**Calculated maximum zone-centre phonon frequency without LO shift, Fermi velocity and lattice parameter a of crystals of the CsCl type that contain cadmium**

Each row holds one of 9 crystals of the CsCl type that contain cadmium. The columns give the maximum zone-centre phonon frequency without LO shift, Fermi velocity and lattice parameter a, calculated with r2SCAN in VASP.

| crystal | max. phonon at Γ, no LO shift (cm⁻¹) | mean Fermi velocity (×10⁵ m/s) | a (Å) |
|---|---|---|---|
| MgCd | 187.3 | 12.9 | 3.47 |
| CdCu | 166.2 | 14.6 | 3.16 |
| MnCd | 165.6 | 8.2 | 3.32 |
| YCd | 129.2 | 4.3 | 3.74 |
| CdAu | 114.3 | 15.8 | 3.36 |
| LuCd | 112.5 | 5.8 | 3.65 |
| GdCd | 111.2 | 4.7 | 3.76 |
| SmCd | 104.1 | 1.0 | 3.88 |
| BaCd | 85.2 | 6.3 | 4.23 |

BaCd has the largest lattice parameter a, with 4.23 Å. CdCu has the smallest, with 3.16 Å. The maximum zone-centre phonon frequency without LO shift mostly falls as the lattice parameter a rises. Crystals with a larger lattice parameter a usually show a lower maximum zone-centre phonon frequency without LO shift. MgCd and MnCd form an exception. The lattice parameter a of MgCd is 3.47 Å, against 3.32 Å for MnCd. The maximum zone-centre phonon frequency without LO shift of MgCd is 187.3 cm⁻¹, which is higher than the 165.6 cm⁻¹ of MnCd. MnCd and CdAu have nearly the same lattice parameter a, at 3.32 Å and 3.36 Å. Their values of the maximum zone-centre phonon frequency without LO shift differ clearly, at 165.6 cm⁻¹ and 114.3 cm⁻¹.